For 8 crystals of space group P4/nmm we calculated the lattice parameter c and elastic constant C11 with AM05, using SIESTA. The results are collected in the table below.

```
crystal  c (Å)  C11 (GPa)
NaMgBi    7.84      57.02
SrGeN2    7.79     153.32
CaClF     6.80      98.10
MoSiAs    7.69     249.54
NaMgSb    7.67      63.70
BaClF     7.24      78.83
SnClF     7.23      88.65
PbClF     7.22      86.27
```

The highest elastic constant C11 in the table belongs to MoSiAs, and the lowest elastic constant C11 belongs to NaMgBi. There is no clear connection here between elastic constant C11 and lattice parameter c.